This table holds calculated volume per atom and density for 16 crystals of space group Cm that contain selenium. The method was PET-OMat-S+D3(BJ), and the program was UPET. The mean atomic mass was not computed in these runs. It is set by the composition.

| crystal | volume per atom (Å³) | density (g/cm³) | mean atomic mass (u) |
|---|---|---|---|
| Zn2SeS | 21.00 | 4.8 | 60.4 |
| Ga8Se7S | 24.12 | 4.9 | 71.4 |
| GaIn2Se2S | 26.82 | 5.0 | 81.6 |
| Zr2Hf2SeS7 | 22.63 | 5.2 | 70.2 |
| GaInSe2 | 27.08 | 5.3 | 85.6 |
| In6Se5S | 28.80 | 5.4 | 93.0 |
| GaIn2Se3 | 27.65 | 5.4 | 89.4 |
| BiSbSe2S | 26.62 | 6.5 | 104.1 |
| Mo4Se7S | 19.48 | 6.9 | 80.7 |
| BiSbSe3 | 27.38 | 6.9 | 113.5 |
| Bi2Sb4Te8Se | 32.02 | 6.9 | 133.7 |
| BiSbTe2Se | 31.36 | 7.0 | 133.0 |
| WMoSe3S | 19.31 | 7.9 | 91.5 |
| W3SeS5 | 18.06 | 8.1 | 87.9 |
| WMoSe4 | 19.84 | 8.3 | 99.3 |
| W2MoTe3Se3 | 21.99 | 9.1 | 120.4 |

Of all entries, W2MoTe3Se3 shows the highest density, 9.1 g/cm³. At the other end is Zn2SeS, with 4.8 g/cm³. In most cases, where the mean atomic mass is higher, the density is higher. Compare BiSbSe2S and W3SeS5. BiSbSe2S has the higher mean atomic mass, 104.1 u against 87.9 u. Its density, 6.5 g/cm³, is still lower than the 8.1 g/cm³ of W3SeS5. The volume per atom is 26.62 Å³ for BiSbSe2S and 18.06 Å³ for W3SeS5. The extra room outweighs the heavier atoms. That is why BiSbSe2S is the less dense crystal. Bi2Sb4Te8Se and WMoSe4 are another exception. Bi2Sb4Te8Se has the higher mean atomic mass, 133.7 u against 99.3 u. Yet its density is lower, 6.9 g/cm³ against 8.3 g/cm³. Why Bi2Sb4Te8Se is less dense than WMoSe4: its atoms take up more room. The volumes per atom are 32.02 Å³ and 19.84 Å³. This is enough to offset the heavier atoms of Bi2Sb4Te8Se. GaIn2Se3 and W3SeS5 nearly match in mean atomic mass (89.4 u, 87.9 u). In density they are well apart (5.4 g/cm³, 8.1 g/cm³).